## Band gaps across a set of crystals of space group Pmm2

In VASP 6.6.1, with HSEsol, the band gaps were calculated for 9 crystals of space group Pmm2, and the table reports the results. Relaxation of the crystal structures had been done beforehand with PBEsol. Mean atomic masses in the table follow directly from the formulas and are not results of the calculations.

| crystal | band gap (eV) | mean atomic mass (u) |
|---|---|---|
| AgAsPI | 0.00 | 85.2 |
| AlInSbN | 0.00 | 69.4 |
| AlInSbAs | 0.80 | 84.6 |
| AlInSbP | 0.87 | 73.6 |
| HfTiPb2O6 | 3.53 | 73.7 |
| Ba3ZrTi2O9 | 3.60 | 49.5 |
| Ba2HfTiO6 | 3.82 | 59.7 |
| Sr2HfTiO6 | 3.88 | 49.8 |
| BaSrHfTiO6 | 3.99 | 54.7 |

For AlInSbN 0.00 eV, AlInSbP 0.87 eV, AlInSbAs 0.80 eV, which differ only in one element taken further down its group, the band gap shows no steady trend. Crystals with a higher mean atomic mass mostly have a smaller band gap.

An exception is HfTiPb2O6 against AlInSbN: HfTiPb2O6 has the higher mean atomic mass of the two (73.7 u against 69.4 u), yet its band gap of 3.53 eV is larger than that of AlInSbN (0.00 eV). On average, the band gap is 3.76 eV for the 5 crystals that contain oxygen and 0.42 eV for the rest.